For 10 crystals that contain germanium, formation energy and volume per atom were calculated with PBEsol using VASP 6.6.1. The results are listed below.

| crystal | structure | formation energy (eV/atom) | volume per atom (Å³) |
|---|---|---|---|
| Ge3SnTe2Se2 | C2/m | −0.186 | 24.82 |
| CdCu2GeSe4 | I-42m | −0.317 | 22.71 |
| Si6GeSn4C | Pmn2_1 | 0.326 | 22.48 |
| Si9Ge | R3m | 0.006 | 20.30 |
| Ag5Ge2 | R-3m | 0.127 | 17.82 |
| VPt4Ge | P-6m2 | −0.302 | 14.80 |
| NiPdSiGe | P2_1/m | −0.507 | 13.90 |
| V12Si2GeSn | Fm-3 | −0.372 | 13.27 |
| W3GeO8 | Pmmm | −1.849 | 10.75 |
| ZrHf2GeO8 | Amm2 | −3.042 | 10.75 |

Si6GeSn4C has the highest formation energy, 0.326 eV/atom, and ZrHf2GeO8 the lowest, −3.042 eV/atom. In most pairs of crystals, the one with the larger volume per atom also has the higher formation energy. An exception: CdCu2GeSe4 has a volume per atom of 22.71 Å³ against 17.82 Å³ for Ag5Ge2, so the larger value, but a formation energy of −0.317 eV/atom against 0.127 eV/atom, which is lower. Ge3SnTe2Se2 and Si6GeSn4C also break the tendency. Ge3SnTe2Se2 has the larger volume per atom of the two, 24.82 Å³ against 22.48 Å³, but its formation energy of −0.186 eV/atom is lower than the 0.326 eV/atom of Si6GeSn4C.